## Comparing point defects in crystals that contain silicon by distance to the site's neighbours and change in volume per atom

Here are 8 point defects in crystals that contain silicon with their distance to the site's neighbours and change in volume per atom. Every value comes from a PBE calculation run in VASP 6.6.1.

| crystal | crystal structure | defect | mean distance to neighbours (Å) | change in volume (%) |
|---|---|---|---|---|
| SiGe3 | P3m1 | B-doped, cell of 32 atoms | 2.185 | -2.7 |
| TiSi2C3 | P6_3mc | 5.56% N | 1.950 | -0.5 |
| Si7GeC8 | P3m1 | 4.76% P | 1.836 | -0.4 |
| Si3GePb3C5 | P3m1 | Bi-doped, cell of 36 atoms | 2.308 | 0.6 |
| VCo2Si6 | P-3m1 | In-doped, cell of 36 atoms | 2.684 | 1.9 |
| YbScSi2 | Amm2 | 25% Ga, +0.75% biaxial strain in the (100) plane | 2.497 | 2.0 |
| CoSi2 | fluorite | 25% Ge | 2.380 | 4.3 |
| NiSi2 | fluorite | Bi-doped, cell of 24 atoms | 2.547 | 6.0 |

The change in volume per atom generally follows the distance to the site's neighbours. Crystals with a larger distance to the site's neighbours mostly show a larger change in volume per atom, even if not all of them do. Compare B-doped SiGe3 with Si7GeC8 with 4.76% P. B-doped SiGe3 has a larger distance to the site's neighbours, 2.185 Å against 1.836 Å, and still its change in volume per atom, at -2.7 %, is smaller than that of Si7GeC8 with 4.76% P, at -0.4 %. No crystal in the table exceeds the distance to the site's neighbours of In-doped VCo2Si6, at 2.684 Å, and none falls below that of Si7GeC8 with 4.76% P, at 1.836 Å.